## Calculated effective hole mass and maximum zone-centre phonon frequency without LO shift of crystals of three elements

The following table summarises the effective hole mass and maximum zone-centre phonon frequency without LO shift obtained so far for 8 crystals of three elements. Every value comes from a calculation with AM05, run in Quantum ESPRESSO.

| crystal | structure | hole mass (mₑ) | max. phonon at Γ, no LO shift (cm⁻¹) |
|---|---|---|---|
| CaLiP | P-62m | 0.32 | 396.8 |
| ZrCoAs | half-Heusler | 1.19 | 258.7 |
| LuYO3 | P3m1 | 0.83 | 515.4 |
| BaGeO3 | Amm2 | 1.59 | 719.5 |
| VFeBi | half-Heusler | 1.07 | 255.7 |
| ScNbO4 | P-4m2 | 1.29 | 652.7 |
| BaTiO3 | R3m | 1.54 | 529.2 |
| LaScO3 | P3m1 | 1.92 | 576.6 |

Looking across the table, the maximum zone-centre phonon frequency without LO shift and the effective hole mass mostly move together, so that a higher maximum zone-centre phonon frequency without LO shift usually comes with a larger effective hole mass. The comparison between CaLiP and VFeBi runs the other way. Although the maximum zone-centre phonon frequency without LO shift of CaLiP is higher, at 396.8 cm⁻¹ against 255.7 cm⁻¹, its effective hole mass is smaller, at 0.32 mₑ against 1.07 mₑ. Of all the entries, LaScO3 shows the largest effective hole mass, namely 1.92 mₑ, and CaLiP the smallest, namely 0.32 mₑ.